Films with (11-20) faces that contain oxygen: mean nearest-neighbour distance and band gap

Listed here are 11 films with (11-20) faces that contain oxygen with their mean nearest-neighbour distance and band gap, all calculated at the r2SCAN level using the unnamed plane-wave code.

| crystal | crystal structure | film | mean nearest-neighbour distance (Å) | band gap (eV) |
|---|---|---|---|---|
| Sr2ScBiO6(11-20) | R-3 | 8.7 Å | 2.11 | 1.5 |
| KBrO3(11-20) | – | 12 Å, O at the surface | 1.88 | 4.6 |
| La2MgHfO6(11-20) | R-3 | 8.6 Å | 2.08 | 4.1 |
| MgGaInO4(11-20) | R3m | 6.7 Å | 1.94 | 2.3 |
| ScInO3(11-20) | R3c | 8.1 Å | 2.05 | 2.6 |
| WO3(11-20) | P6/mmm | 8.7 Å | 1.91 | 1.0 |
| LaGdO3(11-20) | – | 7 Å, La at the surface | 2.28 | 2.9 |
| LaY3O6(11-20) | P3m1 | 5.6 Å | 2.19 | 3.0 |
| BaNiO3(11-20) | P6_3mc | 11.2 Å | 2.02 | 1.1 |
| YAlO3(11-20) | R-3c | 10.6 Å | 1.93 | 4.8 |
| AlBiO3(11-20) | R-3 | 7.6 Å | 1.91 | 3.1 |

Across these crystals, the mean nearest-neighbour distance shows no clear trend with the band gap. LaGdO3(11-20) has the largest mean nearest-neighbour distance in the table (2.28 Å), and KBrO3(11-20) the smallest mean nearest-neighbour distance (1.88 Å).